**Volume per atom and density computed for a set of crystals of space group P6_3/mmc that contain carbon**

Below are the volume per atom and density of 8 crystals of space group P6_3/mmc that contain carbon. They were calculated with VASP, using PBE. The column for mean atomic mass was derived from the chemical formula, not calculated.

```
crystal	volume per atom (Å³)	density (g/cm³)	mean atomic mass (u)
Hf3C	17.05	13.3	136.87
Hf3SiC	16.96	11.3	115.11
Hf3C2	15.34	12.1	111.90
LaC	23.88	5.2	75.46
OsC2	14.69	8.1	71.42
Si3C	12.62	3.2	24.07
MgC	12.32	2.4	18.16
SiC2	8.41	3.4	17.37
```

- A higher mean atomic mass generally went together with a larger volume per atom.
- One exception was Hf3SiC: its mean atomic mass was higher than that of LaC (115.11 u against 75.46 u), yet its volume per atom was smaller (16.96 Å³ against 23.88 Å³).
- Averaged over the 3 crystals that contain silicon, the volume per atom was 12.66 Å³. For the remaining crystals the mean was 16.66 Å³.
- At 23.88 Å³, LaC showed the largest volume per atom of the table. SiC2 showed the smallest volume per atom, at 8.41 Å³.